## Calculated formation energy, density and volume per atom of crystals that contain germanium

Using PBEsol in GPAW 26.7.0, I worked out the formation energy, density and volume per atom for 9 crystals that contain germanium, and these calculated values make up the table below. Unlike the other columns, the mean atomic mass comes straight from the formula rather than from the calculations.

| crystal | structure | formation energy (eV/atom) | density (g/cm³) | mean atomic mass (u) | volume per atom (Å³) |
|---|---|---|---|---|---|
| Si2Ge3Pb | Cm | 0.1729 | 5.5 | 80.21 | 24.3 |
| Si2GeSn3 | I-4m2 | 0.1296 | 4.9 | 80.82 | 27.3 |
| RhGe | wurtzite | 0.0711 | 7.2 | 87.77 | 20.2 |
| InNi4Ge | P-6m2 | -0.1685 | 9.4 | 70.37 | 12.4 |
| ZnCu2GeTe3Se | P1 | -0.1901 | 6.0 | 90.86 | 25.2 |
| LaRu3SiGe | P6_3/mmc | -0.5268 | 9.0 | 90.47 | 16.8 |
| Pt2SiGe | Pmma | -0.5296 | 13.5 | 122.72 | 15.1 |
| ZnCdSiGeO6 | Pc | -1.7524 | 6.7 | 37.45 | 9.4 |
| HfSiGe2O8 | Immm | -2.3368 | 6.7 | 39.99 | 9.9 |

The formation energy is highest for Si2Ge3Pb, at 0.1729 eV/atom, and lowest for HfSiGe2O8, at -2.3368 eV/atom. On the whole, crystals with a higher formation energy also have a larger volume per atom, although the pattern is not perfect. One exception concerns RhGe and ZnCu2GeTe3Se. The formation energy is higher for RhGe (0.0711 eV/atom) than for ZnCu2GeTe3Se (-0.1901 eV/atom), while the volume per atom of RhGe, at 20.2 Å³, is smaller than that of ZnCu2GeTe3Se, at 25.2 Å³.